### Calculated mean nearest-neighbour distance and band gap for crystals of 5 elements

I ran PBEsol calculations in Quantum ESPRESSO for 18 crystals of 5 elements. The table gives their mean nearest-neighbour distance and band gap. The mean atomic mass column comes straight from the formula, not from any calculation.

| crystal | mean nearest-neighbour distance (Å) | band gap (eV) | mean atomic mass (u) |
|---|---|---|---|
| Ba2Ti2Fe2As4O (I4/mmm) | 2.4737 | 0.000 | 73 |
| ZrHfCo4Si2Ge2 (Amm2) | 2.3515 | 0.000 | 71 |
| TaNb2VC2N2 (Pm) | 2.1749 | 0.000 | 59 |
| Al3Ga4BAs4N4 (P3m1) | 1.9570 | 0.000 | 45 |
| ZrTi2VSi2Ge2 (Pmmm) | 2.5779 | 0.000 | 55 |
| Al2In4AsPN4 (Cm) | 2.0867 | 0.000 | 56 |
| CuAgHgGeTe4 (Ama2) | 2.6016 | 0.000 | 119 |
| K2InTlSe2O2 (Pmm2) | 2.3814 | 0.000 | 73 |
| RbTiCuPN (Pmm2) | 2.2613 | 0.397 | 48 |
| NaLiVBiO6 (R3) | 1.9496 | 1.117 | 39 |
| Ca6As2I2Br3Cl (P-4m2) | 2.9264 | 1.364 | 66 |
| HfSi3GeSnN8 (Pm) | 1.7981 | 1.855 | 40 |
| SrZrTiPbO6 (Pmm2) | 2.0509 | 2.324 | 53 |
| MgAlGa3CdO8 (R3m) | 1.9701 | 2.532 | 36 |
| KCaZrTaO6 (F-43m) | 2.1581 | 2.746 | 45 |
| Ba3SrTaNbO9 (P3m1) | 2.1605 | 3.205 | 61 |
| MgHf2ZnAl8N12 (Cm) | 1.9112 | 3.405 | 35 |
| CsRbNaScF6 (P4/nmm) | 2.2491 | 7.124 | 40 |

Crystals with a larger mean nearest-neighbour distance mostly have a higher mean atomic mass as well. It is a tendency, not a strict rule. Against this, CsRbNaScF6 has a larger mean nearest-neighbour distance than SrZrTiPbO6 (2.2491 Å against 2.0509 Å). Its mean atomic mass, 40 u, is lower than that of SrZrTiPbO6, 53 u.

Likewise, ZrTi2VSi2Ge2 and ZrHfCo4Si2Ge2 do not follow it. For mean nearest-neighbour distance, ZrTi2VSi2Ge2 comes out at 2.5779 Å and ZrHfCo4Si2Ge2 at 2.3515 Å, so ZrTi2VSi2Ge2 has the larger mean nearest-neighbour distance. For mean atomic mass, ZrTi2VSi2Ge2 gives 55 u and ZrHfCo4Si2Ge2 gives 71 u, so the mean atomic mass of ZrTi2VSi2Ge2 is lower. ZrTi2VSi2Ge2 and CuAgHgGeTe4 have nearly the same mean nearest-neighbour distance, 2.5779 Å and 2.6016 Å. Their mean atomic mass differs clearly, 55 u against 119 u.

Not all of these crystals are known to be makeable. Calculations of this kind cannot settle that. Some exist only on paper.